A survey of surface energy and mean nearest-neighbour distance in films that contain antimony

Here we compare 12 films that contain antimony in terms of their surface energy and mean nearest-neighbour distance. The values were computed with SevenNet-0, using SevenNet.

```
crystal            crystal structure    film  surface energy (J/m²)  mean nearest-neighbour distance (Å)
In2SbAs(11-20)                   R3m   4.5 Å                  0.288                               2.6951
InSb(110)                zinc blende   7.0 Å                  0.321                               2.8321
Ga2InSb3(010)                   Imm2  13.5 Å                  0.331                               2.7082
Al3Ga2Sb5(11-20)                 R3m   4.4 Å                  0.334                               2.6376
Al4Sb3As(010)                     Cm   4.3 Å                  0.368                               2.5366
AlIn4Sb2P3(010)                   Cm   8.5 Å                  0.398                               2.5569
AlGaSbAs(11-20)                  R3m  12.6 Å                  0.428                               2.5094
GaIn2SbAs2(010)                 Imm2   6.5 Å                  0.455                               2.5832
Al2Ga3Sb2As3(100)              I-4m2   8.4 Å                  0.457                               2.4967
Al4SbAs2P(010)                    Cm  10.2 Å                  0.556                               2.4223
Al3Ga3Sb2As4(010)                 Cm   6.3 Å                  0.600                               2.4897
MnSb(11-20)                NiAs type   4.1 Å                  0.667                               2.6061
```

- In this set, no crystal exceeds MnSb(11-20) in surface energy (0.667 J/m²), and none falls below In2SbAs(11-20) (0.288 J/m²).
- On the whole, the surface energy is lower in crystals whose mean nearest-neighbour distance is larger, although not in every case.
- Compare MnSb(11-20) with AlGaSbAs(11-20). Although MnSb(11-20) has the larger mean nearest-neighbour distance (2.6061 Å versus 2.5094 Å), its surface energy of 0.667 J/m² is higher than that of AlGaSbAs(11-20), which is 0.428 J/m².
- A further exception involves GaIn2SbAs2(010) and Al4Sb3As(010): GaIn2SbAs2(010) has the larger mean nearest-neighbour distance (2.5832 Å against 2.5366 Å), yet its surface energy is higher than that of Al4Sb3As(010) (0.455 J/m² against 0.368 J/m²).
- A useful split is between the 5 crystals that contain indium and the others. The mean surface energy is 0.359 J/m² for the former and 0.487 J/m² for the latter.